### Point defects in crystals that contain oxygen: change in volume per atom and distance to the site's neighbours

Below you will find 8 point defects in crystals that contain oxygen, each with its change in volume per atom and distance to the site's neighbours. These numbers were calculated, not measured: the method is SevenNet-l3i5, and the program is SevenNet.

| crystal | crystal structure | defect | change in volume (%) | mean distance to neighbours (Å) |
|---|---|---|---|---|
| Cs2Al2As2O7 | Imm2 | Cl-doped, cell of 26 atoms | 5.694 | 2.294 |
| Li3BiO4 | P2/c | 4.17% F | 0.693 | 2.265 |
| MgZn2CdO4 | Pm | 25% F | 4.215 | 2.247 |
| MnPbO4 | Cmmm | Bi-doped, −1.2% biaxial strain in the (001) plane, cell of 24 atoms | 3.611 | 2.145 |
| ZnWO4 | P2/c | Hf-doped, cell of 24 atoms | 1.245 | 2.106 |
| LiTaGeO5 | C2/c | Co-doped, cell of 32 atoms | 0.425 | 2.021 |
| CaSiSnO5 | C2/c | Ge-doped, cell of 32 atoms | −3.020 | 1.944 |
| MgZn3O4 | P-4m2 | Ga-doped, cell of 32 atoms | 0.257 | 1.905 |

As a general tendency, the distance to the site's neighbours is larger where the change in volume per atom is larger. Bi-doped MnPbO4 and Li3BiO4 with 4.17% F go against this. With 3.611 %, Bi-doped MnPbO4 has the larger change in volume per atom (for Li3BiO4 with 4.17% F it is 0.693 %), but the distance to the site's neighbours of Bi-doped MnPbO4, 2.145 Å, is smaller than that of Li3BiO4 with 4.17% F, 2.265 Å. Of all the crystals in the table, Cl-doped Cs2Al2As2O7 has the largest distance to the site's neighbours, 2.294 Å, and Ga-doped MgZn3O4 has the smallest, 1.905 Å.